## Calculated transverse speed of sound and mean nearest-neighbour distance of crystals that contain tin

The following data cover 8 crystals that contain tin. Their transverse speed of sound and mean nearest-neighbour distance were calculated with PBEsol, using Quantum ESPRESSO.

| crystal | structure | transverse speed of sound (km/s) | mean nearest-neighbour distance (Å) |
|---|---|---|---|
| SnS | rock salt | 2.52 | 2.8675 |
| ScAuSn | half-Heusler | 2.35 | 2.7775 |
| CuAuSn | I4/mmm | 1.70 | 2.6664 |
| SiSn | wurtzite | 2.91 | 2.5898 |
| Si2GeSn | P-4m2 | 3.26 | 2.4682 |
| Si2SnC | Fmm2 | 3.53 | 1.9884 |
| HfSi2SnO8 | Immm | 4.41 | 1.8424 |
| SnSiO4 | F-43m | 2.93 | 1.6634 |

At 4.41 km/s, the transverse speed of sound of HfSi2SnO8 is the highest in the table. The transverse speed of sound of CuAuSn, at 1.70 km/s, is the lowest. Where the mean nearest-neighbour distance is larger, the transverse speed of sound is generally lower. The tendency does not hold for SnS and CuAuSn. Here the crystal with the larger mean nearest-neighbour distance, SnS (2.8675 Å against 2.6664 Å), has the higher transverse speed of sound (2.52 km/s against 1.70 km/s). The comparison of Si2SnC with SnSiO4 gives a further exception. The mean nearest-neighbour distance is 1.9884 Å for Si2SnC and 1.6634 Å for SnSiO4, so Si2SnC has the larger mean nearest-neighbour distance, yet its transverse speed of sound of 3.53 km/s is higher than the value of 2.93 km/s for SnSiO4. Taking the 5 crystals that contain silicon separately gives a mean transverse speed of sound of 3.41 km/s, while the remaining crystals average 2.19 km/s.